Crystals that contain chromium, mean nearest-neighbour distance, net spin moment per atom and elastic constant C12

Calculated mean nearest-neighbour distance, net spin moment per atom and elastic constant C12 of 13 crystals that contain chromium are given below. Method: PBE. Program: VASP 6.6.1. Not all of these crystals are known to be makeable. Calculations of this kind cannot show this, and some exist only on paper.

| crystal | mean nearest-neighbour distance (Å) | net moment per atom (μB) | C12 (GPa) |
|---|---|---|---|
| CrH2 (fluorite) | 1.78 | 0.3 | 103 |
| TiCrN2 (P4/mmm) | 2.09 | 0.6 | 175 |
| CrPbO3 (cubic perovskite) | 2.10 | 0.4 | 166 |
| K2NaCrF6 (Fm-3m) | 2.17 | 0.3 | 22 |
| Rb2NaCrF6 (Fm-3m) | 2.20 | 0.3 | 25 |
| ZrCrN2 (P4/mmm) | 2.20 | 0.7 | 133 |
| Rb2CrAgF6 (Fm-3m) | 2.22 | 0.3 | 35 |
| Hf3CrN4 (Pm-3m) | 2.24 | 0.4 | 111 |
| Cs2NaCrF6 (Fm-3m) | 2.24 | 0.3 | 29 |
| Rb2KCrF6 (Fm-3m) | 2.25 | 0.3 | 15 |
| Rb2CrHgF6 (Fm-3m) | 2.26 | 0.2 | −4 |
| CrAgS2 (R3m) | 2.41 | 0.8 | 45 |
| Cr2CdSe4 (spinel) | 2.57 | 0.9 | 55 |

The highest elastic constant C12 belongs to TiCrN2, at 175 GPa. The lowest belongs to Rb2CrHgF6, at −4 GPa. Elastic constant C12 and net spin moment per atom tend to rise together: where elastic constant C12 is higher, net spin moment per atom is mostly larger. One exception: CrPbO3, with elastic constant C12 166 GPa, has a net spin moment per atom of 0.4 μB, while Cr2CdSe4, with elastic constant C12 55 GPa, has 0.9 μB. So CrPbO3 has the higher elastic constant C12 but its net spin moment per atom is smaller. The 6 crystals that contain fluorine have a mean elastic constant C12 of 20 GPa, the others one of 113 GPa.